**Worked example: maximum shift of a host atom, outward shift of the neighbours, defect formation energy and gap between filled and empty levels of point defects in crystals that contain tungsten**

In this example, 19 point defects in crystals that contain tungsten are compared. Their maximum shift of a host atom, outward shift of the neighbours, defect formation energy and gap between filled and empty levels were calculated with PBE+D3(BJ), using GPAW 26.7.0.

```
crystal     crystal structure                                                                         defect  max. shift of a host atom (Å)  mean outward shift of neighbours (Å)  defect formation energy (eV)  gap between filled and empty levels (eV)
WMoO4                   P-6m2                                                   Mo vacancy, cell of 23 atoms                          0.136                                 0.091                         6.104                                     0.000
W4TeS7                   P3m1                                      W vacancy (site 3 of 4), cell of 35 atoms                          0.318                                 0.001                         5.963                                     0.323
W2Mo2Se3S5                 Pm                     Se-on-Mo antisite (next to 5 S and 1 Se), cell of 24 atoms                          0.131                                 0.074                         5.962                                     0.000
WMo3S8                   Pmm2                               S-on-Mo antisite (site 3 of 3), cell of 24 atoms                          0.057                                 0.018                         5.902                                     0.035
WMoTe2S2                P-6m2         W vacancy, −0.75% biaxial strain in the (0001) plane, cell of 23 atoms                          0.095                                 0.040                         5.626                                     0.000
W4Se3S5                    Pm                                      W vacancy (site 2 of 4), cell of 23 atoms                          0.490                                -0.034                         4.814                                     0.000
WSeS                    P-6m2                                     W vacancy (next to 6 Se), cell of 23 atoms                          0.086                                -0.084                         4.785                                     0.000
W2TeS3                   P3m1                                      S vacancy (site 2 of 3), cell of 23 atoms                          0.087                                -0.071                         3.618                                     0.450
WMoTeS3                  P3m1                                      S vacancy (site 2 of 3), cell of 23 atoms                          0.065                                -0.014                         3.553                                     0.000
WMo3Se2S6                  Cm                                      S vacancy (site 2 of 6), cell of 23 atoms                          0.059                                -0.034                         3.535                                     0.308
WMoS4                     R3m                                      S vacancy (site 3 of 4), cell of 23 atoms                          0.050                                -0.039                         3.491                                     0.402
WMoSe2S2                 P3m1                                      S vacancy (site 1 of 4), cell of 35 atoms                          0.082                                 0.015                         3.474                                     0.000
W2Se3S                 Pmn2_1                                     Se vacancy (site 3 of 3), cell of 23 atoms                          0.134                                -0.080                         3.033                                     0.597
WSe2                 P6_3/mmc          W vacancy, −4.5% biaxial strain in the (0001) plane, cell of 23 atoms                          0.103                                -0.099                         2.975                                     0.000
WMoTeSe3                 P3m1                                                   Te vacancy, cell of 23 atoms                          0.098                                -0.075                         2.345                                     0.185
WMoP2Cl2                 P3m1                                                    W vacancy, cell of 23 atoms                          0.210                                -0.110                         2.130                                     0.177
WTeS                    P-3m1        Te vacancy, −2.25% biaxial strain in the (0001) plane, cell of 23 atoms                          0.126                                -0.096                         1.744                                     0.090
CrWSe2S2                 P3m1                                             Cr-on-W antisite, cell of 24 atoms                          0.083                                -0.075                         0.382                                     0.097
WMoSe4                  P-6m2  Mo-on-W antisite, +0.75% biaxial strain in the (0001) plane, cell of 24 atoms                          0.006                                -0.003                        -0.381                                     0.752
```

When the crystals are compared in pairs, the one with the higher defect formation energy usually also has the larger outward shift of the neighbours. Not all crystals follow the trend, as the W vacancy in WSeS and the Mo-on-W antisite in WMoSe4 show. The defect formation energy is higher for the W vacancy in WSeS (4.785 eV versus -0.381 eV), but the outward shift of the neighbours of the W vacancy in WSeS, -0.084 Å, is smaller than that of the Mo-on-W antisite in WMoSe4, -0.003 Å. The largest outward shift of the neighbours in the table is found for the Mo vacancy in WMoO4 (0.091 Å), and the smallest outward shift of the neighbours for the W vacancy in WMoP2Cl2 (-0.110 Å). When the mean outward shift of the neighbours is taken separately, -0.003 Å is obtained for the 11 crystals that contain molybdenum and -0.067 Å for the others.